# Density of states near the Fermi level and Fermi velocity for crystals that contain zirconium

This table gives the density of states near the Fermi level and Fermi velocity of 6 crystals that contain zirconium. The values come from RPBE calculations run in GPAW. The structures used here come from an earlier relaxation with PBE. The mean atomic mass is not a result of the calculations. It follows from the formula.

| crystal | structure | DOS within 0.2 eV of the Fermi level (states/eV per atom) | mean Fermi velocity (×10⁵ m/s) | mean atomic mass (u) |
|---|---|---|---|---|
| SrZrGaSb | Amm2 | 0.64 | 3.46 | 93 |
| ZrVC2 | R-3m | 0.46 | 3.93 | 42 |
| ZrMoCN | R3m | 0.39 | 4.79 | 53 |
| ZrMoC2 | R-3m | 0.33 | 4.83 | 53 |
| ZrNbC2 | R-3m | 0.32 | 6.24 | 52 |
| ZrWC2 | R-3m | 0.29 | 5.85 | 75 |

- In most cases, the crystal with the higher density of states near the Fermi level has the lower Fermi velocity. Some pairs break this pattern.
- Against the trend, the Fermi velocity of ZrNbC2 is higher than that of ZrWC2, at 6.24 ×10⁵ m/s against 5.85 ×10⁵ m/s. This holds although the density of states near the Fermi level of ZrNbC2 is higher, at 0.32 states/eV per atom against 0.29 states/eV per atom.
- The highest Fermi velocity in the table belongs to ZrNbC2, at 6.24 ×10⁵ m/s. The lowest belongs to SrZrGaSb, at 3.46 ×10⁵ m/s.